### Computed minimum direct gaps for a set of crystals of space group C2/m

The following table collects minimum direct gaps for 8 crystals of space group C2/m. These are calculated values, obtained with PBE using GPAW 26.7.0. Before these calculations, the structures had been relaxed with another method, rev-vdW-DF2. We should keep in mind that the mean atomic mass is taken from the formula. It is not a calculated result.

| crystal | mean atomic mass (u) | minimum direct gap (eV) |
|---|---|---|
| FePS3 | 36.6 | 0.284 |
| NiPS3 | 37.2 | 0.772 |
| V2PbO6 | 45.0 | 2.063 |
| GePSe3 | 68.1 | 0.865 |
| SnPSe3 | 77.3 | 0.520 |
| PtSnSe3S | 97.1 | 0.796 |
| GeSnSb4Te8 | 121.4 | 0.160 |
| WMoTe4 | 131.7 | 0.954 |

For these crystals the mean atomic mass does not follow the minimum direct gap in any clear way. If we take the 3 crystals that contain tin, their mean minimum direct gap is 0.492 eV. For the remaining crystals it is 0.988 eV.